## Density of states near the Fermi level and mean nearest-neighbour distance for a set of crystals of three elements

The density of states near the Fermi level and mean nearest-neighbour distance of 18 crystals of three elements were computed with LAK in VASP 6.6.1. The table collects the results. The mean atomic mass is not a calculated result. It follows from the formula.

```
crystal          structure  mean atomic mass (u)  DOS within 0.2 eV of the Fermi level (states/eV per atom)  mean nearest-neighbour distance (Å)
CsCdH3    cubic perovskite                  49.7                                                      0.043                                 2.37
TaVO4                I-4m2                  49.3                                                      0.059                                 1.99
CoPdSi4             P4/mmm                  46.3                                                      0.216                                 2.35
TaSiGe                F222                  93.9                                                      0.233                                 2.58
ZrHfN2               P-6m2                  74.4                                                      0.257                                 2.29
In5Sb3N2             I-4m2                  96.7                                                      0.273                                 2.54
TiGa3N4              Pm-3m                  39.1                                                      0.279                                 2.15
TiNbC2                R-3m                  41.2                                                      0.313                                 2.22
TaWC                  P3m1                 125.6                                                      0.322                                 2.16
SrPtGe3               I4mm                 100.1                                                      0.325                                 2.68
LiCuPt                Imma                  88.5                                                      0.343                                 2.64
HfAlNi               P-62m                  88.1                                                      0.349                                 2.58
KTaSe3    cubic perovskite                  91.4                                                      0.368                                 2.78
LaRu2P2             I4/mmm                  80.6                                                      0.526                                 2.53
ZrHfB2              P4/mmm                  72.8                                                      0.542                                 2.45
NbPtRu2             P4/mmm                 122.5                                                      0.713                                 2.78
Ti3AlRh4             Im-3m                  72.8                                                      1.198                                 2.69
TiTa2Mo3            P4/mmm                 116.3                                                      1.210                                 2.81
```

There is a tendency for the density of states near the Fermi level to increase with the mean nearest-neighbour distance. CsCdH3 and TiGa3N4 go against this tendency. The mean nearest-neighbour distance of CsCdH3 is larger (2.37 Å against 2.15 Å), yet its density of states near the Fermi level is lower (0.043 states/eV per atom against 0.279 states/eV per atom).